Table: maximum zone-centre phonon frequency without LO shift, bulk modulus and Young's modulus of crystals that contain lanthanum

For 6 crystals that contain lanthanum, the maximum zone-centre phonon frequency without LO shift, bulk modulus and Young's modulus were calculated with MACE-MPA-0+D3(BJ) using MACE, and the results are collected in the table below.

| crystal | structure | max. phonon at Γ, no LO shift (cm⁻¹) | bulk modulus (GPa) | Young's modulus (GPa) |
|---|---|---|---|---|
| La4N2O3 | Pnnm | 514.19 | 90.1 | 77.91 |
| NaLaAu4O8 | I-4 | 599.97 | 82.1 | 91.70 |
| La2CdSnO6 | P2_1/c | 606.14 | 130.1 | 133.32 |
| La2ZnO4 | I4/mmm | 645.34 | 145.1 | 158.56 |
| LaYAl2O6 | Imm2 | 749.71 | 193.4 | 284.20 |
| LaScAl2O6 | P-3m1 | 799.18 | 157.9 | 167.85 |

Of the crystals in the table, LaScAl2O6 has the highest maximum zone-centre phonon frequency without LO shift (799.18 cm⁻¹) and La4N2O3 the lowest maximum zone-centre phonon frequency without LO shift (514.19 cm⁻¹). If the crystals are compared in pairs, the one with the higher Young's modulus usually also has the higher maximum zone-centre phonon frequency without LO shift. Compare LaYAl2O6 with LaScAl2O6: LaYAl2O6 has the higher Young's modulus (284.20 GPa against 167.85 GPa) but the lower maximum zone-centre phonon frequency without LO shift (749.71 cm⁻¹ against 799.18 cm⁻¹).